Below are the change in volume per atom and density of states near the Fermi level of 11 point defects in crystals that contain antimony, as calculated using PBE in VASP.

```
crystal     crystal structure                                            defect  change in volume (%)  DOS within 0.4 eV of the Fermi level (states/eV per atom)
AlInSbP                  P3m1                                          11.1% Mg                -1.286                                                      0.128
SrCuSb               P6_3/mmc                        Ge-doped, cell of 24 atoms                -1.121                                                      0.148
Hf3Sb                P6_3/mmc                        Ga-doped, cell of 24 atoms                -1.061                                                      0.942
AlIn3Sb3As               Pmmm                                          16.7% Cd                -0.510                                                      0.514
CdSnSb2                   R3m                        In-doped, cell of 28 atoms                -0.363                                                      0.251
MnPtSb           half-Heusler                        Sn-doped, cell of 24 atoms                -0.347                                                      0.330
PtSb2                    Pa-3                        Sn-doped, cell of 24 atoms                 0.098                                                      0.265
SbAs4                    C2/m                        Bi-doped, cell of 30 atoms                 0.901                                                      0.159
GaInSbAs                 P3m1  25% Sn, +0.5% biaxial strain in the (0001) plane                 0.986                                                      0.191
GaInSb2                   R3m                                          6.25% Te                 1.101                                                      0.111
GaSb                    I-4m2                                          6.25% Sn                 1.392                                                      0.410
```

The largest change in volume per atom belongs to GaSb with 6.25% Sn (1.392 %) and the smallest to AlInSbP with 11.1% Mg (-1.286 %). No clear trend links change in volume per atom with density of states near the Fermi level across these crystals. Averaged over the 3 crystals that contain gallium, the change in volume per atom is 1.160 %. For the others the mean is -0.461 %.